Here you will find 9 chlorine-doped crystals, each with its substitution energy, maximum gap near the Fermi level and distance to the site's neighbours. None of these values are measured. They come from PBEsol calculations run in VASP 6.6.1.

```
crystal     crystal structure                                                                defect  substitution energy (eV)  max. gap near the Fermi level (eV)  mean distance to neighbours (Å)
Si2N2O                 Cmc2_1                                            Cl-doped, cell of 30 atoms                     6.433                                3.72                           2.2119
Zn2TeSe                 P-4m2                                            Cl-doped, cell of 32 atoms                     1.123                                0.87                           2.6292
ZnCd4Se2S3                R3m                                            Cl-doped, cell of 30 atoms                     0.580                                0.28                           2.7586
AlGaO3                     R3                                            Cl-doped, cell of 40 atoms                     5.521                                3.30                           2.4151
LiBr                rock salt                                            Cl-doped, cell of 32 atoms                    -0.336                                5.00                           2.6150
ZnSe                     Imm2  Cl-doped, −0.75% biaxial strain in the (110) plane, cell of 32 atoms                     1.267                                1.12                           2.5604
SnSiO4                   Cmmm                                            Cl-doped, cell of 24 atoms                     3.597                                0.75                           2.5202
MgZnTe2                 P-4m2                                            Cl-doped, cell of 32 atoms                     0.349                                1.38                           2.7651
InSb3Te6                    –                                     Cl-doped, sheet, cell of 20 atoms                    -0.624                                0.29                           2.9008
```

The distance to the site's neighbours and the substitution energy mostly move in opposite directions: a larger distance to the site's neighbours usually comes with a lower substitution energy. Cl-doped ZnCd4Se2S3 and Cl-doped LiBr go against this tendency. Cl-doped ZnCd4Se2S3 has the larger distance to the site's neighbours of the two (2.7586 Å against 2.6150 Å), yet its substitution energy (0.580 eV) is higher than that of Cl-doped LiBr (-0.336 eV). The 3 crystals that contain oxygen have a mean distance to the site's neighbours of 2.3824 Å. The others have a mean of 2.7048 Å. All defects are neutral, and their energies refer to atoms exchanged with the pure elements.